**Maximum zone-centre phonon frequency without LO shift, minimum optical phonon frequency, formation energy and bulk modulus of crystals that contain aluminium**

All the values in the table below come from calculations, not measurements: PBEsol in VASP 6.6.1 was used to work out the maximum zone-centre phonon frequency without LO shift, minimum optical phonon frequency, formation energy and bulk modulus of 8 crystals that contain aluminium.

```
crystal	max. phonon at Γ, no LO shift (cm⁻¹)	min. optical phonon at Γ (cm⁻¹)	formation energy (eV/atom)	bulk modulus (GPa)
Al2NiRu (Heusler)	347.7	209	-0.684	196
AlGaSbAs (Cm)	350.8	50	-0.211	59
AlIn2As2N (I-4m2)	418.3	60	-0.087	79
Al3GaInP5 (R3m)	459.3	48	-0.446	82
Sc3AlC (Pm-3m)	461.0	186	-0.620	106
Al2B2SbAs3 (Cm)	613.0	27	0.060	64
AlInSbN (P3m1)	661.2	60	-0.006	71
ScAl3O6 (R-3)	703.8	218	-3.215	180
```

Of the crystals in the table, Al2B2SbAs3 has the highest formation energy, at 0.060 eV/atom, and ScAl3O6 has the lowest, at -3.215 eV/atom. In most cases, a crystal whose bulk modulus is higher has a lower formation energy. Compare AlInSbN with AlGaSbAs. Although AlInSbN has the higher bulk modulus of the two (71 GPa and 59 GPa), its formation energy of -0.006 eV/atom is higher than the -0.211 eV/atom of AlGaSbAs. Splitting the table in two is useful here: the 3 crystals that contain antimony average -0.052 eV/atom in formation energy, and the others average -1.010 eV/atom.